## Results: lattice parameter a, elastic constant C11 and elastic constant C44 of crystals of space group P-6m2 that contain carbon

The values of lattice parameter a, elastic constant C11 and elastic constant C44 shown here for 12 crystals of space group P-6m2 that contain carbon come from PBEsol calculations carried out in the unnamed code.

| crystal | a (Å) | C11 (GPa) | C44 (GPa) |
|---|---|---|---|
| Nb2VCN2 | 2.9022 | 554 | 171 |
| NbW2CN2 | 2.8960 | 708 | 230 |
| Ta4NbC5 | 3.0248 | 521 | 79 |
| KIn2TlC2 | 3.7475 | 129 | 18 |
| NaIn2TlC2 | 3.7198 | 119 | 13 |
| TaRuWC | 3.0042 | 505 | 102 |
| Nb2SiC | 2.9980 | 284 | 136 |
| LiIn2TlC2 | 3.5318 | 76 | 12 |
| Ti4InSnC2 | 3.1242 | 296 | 101 |
| Nb4MoC2N3 | 2.9432 | 562 | 208 |
| NbRuMoC | 3.0029 | 466 | 86 |
| ScAl3C3 | 3.4253 | 227 | 3 |

Of all the entries, NbW2CN2 comes out with the highest elastic constant C11 (708 GPa) and LiIn2TlC2 with the lowest elastic constant C11 (76 GPa). There is a general tendency here: where the lattice parameter a is larger, the elastic constant C11 is usually lower. One exception is Ta4NbC5 against Nb2SiC: Ta4NbC5 has the larger lattice parameter a (3.0248 Å against 2.9980 Å), yet its elastic constant C11 is higher, at 521 GPa compared with 284 GPa. KIn2TlC2 and LiIn2TlC2 go against the tendency as well. With 3.7475 Å, KIn2TlC2 has the larger lattice parameter a (the figure for LiIn2TlC2 is 3.5318 Å), but at 129 GPa its elastic constant C11 is higher than that of LiIn2TlC2, 76 GPa. The elastic constant C11 increases step by step along LiIn2TlC2 76 GPa, NaIn2TlC2 119 GPa, KIn2TlC2 129 GPa, in which one element is replaced by the one below it in the same group.